# Results for point defects in crystals that contain nitrogen: outward shift of the neighbours, defect formation energy and maximum shift of a host atom

This table collects calculated values of outward shift of the neighbours, defect formation energy and maximum shift of a host atom for 10 point defects in crystals that contain nitrogen. The calculations used PET-OMat-S as implemented in UPET 0.3.1.

| crystal | crystal structure | defect | mean outward shift of neighbours (Å) | defect formation energy (eV) | max. shift of a host atom (Å) |
|---|---|---|---|---|---|
| NbW2CN2 | P3m1 | C-on-N antisite (next to 3 Nb and 3 W), cell of 24 atoms | −0.007 | 0.53 | 0.01 |
| TiTa2N3 | I4/mmm | Ti-on-Ta antisite, cell of 30 atoms | −0.012 | −1.82 | 0.04 |
| W2MoN3 | P-6m2 | N vacancy (next to 6 W), cell of 23 atoms | −0.049 | 0.42 | 0.07 |
| ScAlN2 | Cmmm | N vacancy (next to 2 Al and 4 Sc), +1.6% biaxial strain in the (110) plane, cell of 31 atoms | 0.038 | 3.51 | 0.08 |
| Sc2AlIn2N5 | R3m | Al-on-Sc antisite (site 2 of 2), cell of 40 atoms | −0.083 | 2.00 | 0.08 |
| Ge3N4 | P6_3/m | N vacancy (site 1 of 2), cell of 41 atoms | −0.077 | 2.13 | 0.09 |
| Hf2TiCN2 | P-3m1 | Ti vacancy, cell of 23 atoms | 0.099 | 3.34 | 0.10 |
| ScInN2 | P3m1 | In vacancy (site 2 of 3), cell of 35 atoms | 0.113 | 4.26 | 0.12 |
| ZrSi5N8 | I-4 | N vacancy (next to 3 Si), cell of 27 atoms | 0.048 | 4.30 | 0.17 |
| AlGa5N6 | Cm | Ga vacancy (site 1 of 5), cell of 23 atoms | 0.164 | 7.08 | 0.19 |

Among these crystals, the Ga vacancy in AlGa5N6 reaches the largest maximum shift of a host atom. The crystal with the smallest maximum shift of a host atom is the C-on-N antisite in NbW2CN2. On the whole, the crystals with the larger maximum shift of a host atom are also those with the higher defect formation energy. One exception is the N vacancy in Ge3N4. Its maximum shift of a host atom of 0.09 Å exceeds the 0.08 Å of the N vacancy in ScAlN2, but its defect formation energy (2.13 eV) is lower than that of the N vacancy in ScAlN2 (3.51 eV).

All defects considered here carry no charge. Their energies are given for exchange of atoms with the pure elements.